**Crystals that contain lead and their calculated maximum zone-centre phonon frequency without LO shift, minimum optical phonon frequency and volume per atom**

The following table contains maximum zone-centre phonon frequency without LO shift, minimum optical phonon frequency and volume per atom for 12 crystals that contain lead. The values were calculated with VASP at the PBEsol level.

```
crystal     structure  max. phonon at Γ, no LO shift (cm⁻¹)  min. optical phonon at Γ (cm⁻¹)  volume per atom (Å³)
Mg2ZrPbO6       Fm-3m                                   862                           -303.5                  13.9
Sr2SnPbO6       Fm-3m                                   769                           -207.1                  14.3
BaTiPbO4         I4mm                                   521                           -104.5                  14.6
Pb3Sb              Pm                                    77                             14.2                  29.5
TaPbSe2         P-6m2                                   280                             20.1                  23.7
Re2Pb          I4/mmm                                   201                             25.4                  18.1
GeSn2Pb         P-4m2                                   200                             30.4                  33.1
Si7Pb            Amm2                                   485                             33.4                  22.0
CdSnPb2Se4        R3m                                   157                             44.8                  26.3
MoPb2          P6_222                                   156                             48.6                  21.5
ZnPbBi2O6          R3                                   534                             84.9                  14.1
LiPbBO4           I-4                                   914                            160.8                  11.7
```

Among the crystals listed, GeSn2Pb has the largest volume per atom, at 33.1 Å³, and LiPbBO4 the smallest, at 11.7 Å³. Crystals with a larger volume per atom tend to have a lower maximum zone-centre phonon frequency without LO shift. This tendency is not followed by TaPbSe2 and MoPb2. Although TaPbSe2 has the larger volume per atom (23.7 Å³ against 21.5 Å³), its maximum zone-centre phonon frequency without LO shift is higher (280 cm⁻¹ against 156 cm⁻¹). When the 5 crystals that contain oxygen are taken separately, their mean volume per atom is 13.7 Å³, against 24.9 Å³ for all others. In the table of phonon frequencies, a negative value is used to denote an imaginary frequency, and such a frequency indicates that the structure is not stable in this form. Such calculations give no indication of whether every one of these crystals can be made, and some of them exist only on paper.